Minimum direct gap and effective hole mass of crystals that contain oxygen

For 12 crystals that contain oxygen, the table gives minimum direct gap and effective hole mass as calculated with rev-vdW-DF2 in VASP. All structures come from an earlier relaxation with PBEsol, a different method. The mean atomic mass needs no calculation of the crystal, since the formula fixes it.

| crystal | minimum direct gap (eV) | hole mass (mₑ) | mean atomic mass (u) |
|---|---|---|---|
| Si3GeO8 (Immm) | 3.90 | 1.275 | 23.74 |
| YNbO4 (C2/c) | 3.77 | 1.798 | 40.97 |
| NaMgVO4 (Cmcm) | 3.62 | 2.721 | 23.18 |
| SrCaHf2O6 (Amm2) | 3.32 | 0.928 | 58.07 |
| La2ScAlO6 (P4/mmm) | 2.96 | 0.758 | 44.58 |
| HfTiPb2O6 (P4mm) | 2.88 | 0.535 | 73.68 |
| ScTaPb2O6 (Amm2) | 2.85 | 0.584 | 73.63 |
| HfTiPb2O6 (R3m) | 2.76 | 0.625 | 73.68 |
| Sc2GaInO6 (P-3m1) | 2.21 | 0.708 | 37.04 |
| NbVO5 (Cm) | 1.94 | 2.133 | 31.98 |
| KAsO2 (R-3m) | 1.79 | 1.957 | 36.50 |
| KBiO2 (R-3m) | 1.73 | 2.116 | 70.02 |

At the top of the range, NaMgVO4 reaches an effective hole mass of 2.721 mₑ. At the bottom stands HfTiPb2O6 (P4mm) with 0.535 mₑ. Crystals with a higher mean atomic mass mostly have a smaller effective hole mass, though not without exceptions. KBiO2 runs against this: its mean atomic mass is higher than that of Sc2GaInO6 (70.02 u against 37.04 u), yet its effective hole mass, 2.116 mₑ, is larger than the 0.708 mₑ of Sc2GaInO6. Sc2GaInO6 and KAsO2 have nearly the same mean atomic mass, 37.04 u and 36.50 u, yet clearly different values of effective hole mass: 0.708 mₑ and 1.957 mₑ. A mean effective hole mass of 0.581 mₑ belongs to the 3 crystals that contain lead. For the remaining crystals it is 1.599 mₑ.